# Crystals of space group P-43m, band gap and mean nearest-neighbour distance

Data: band gap and mean nearest-neighbour distance of 7 crystals of space group P-43m, each value calculated in GPAW with RPBE.

```
crystal  band gap (eV)  mean nearest-neighbour distance (Å)
Si3Sn5           0.000                               2.6972
Si3Ge5           0.272                               2.4587
Ge3As4           0.310                               2.5284
AlIn3N4          0.369                               2.0416
Si3As4           0.531                               2.4443
Y3AlN4           0.782                               2.1124
AlB3N4           3.628                               1.6557
```

In most cases, a crystal whose mean nearest-neighbour distance is larger has a smaller band gap. Ge3As4 and Si3Ge5 run against this tendency. Ge3As4 has the larger mean nearest-neighbour distance, 2.5284 Å against 2.4587 Å, but its band gap, 0.310 eV, is larger than the 0.272 eV of Si3Ge5.

Mean band gap: 1.593 eV for the 3 crystals that contain aluminium, 0.278 eV for the rest. Highest value of band gap: AlB3N4, 3.628 eV. Lowest value: Si3Sn5, 0.000 eV. The band gaps obtained with RPBE usually fall short of measured band gaps.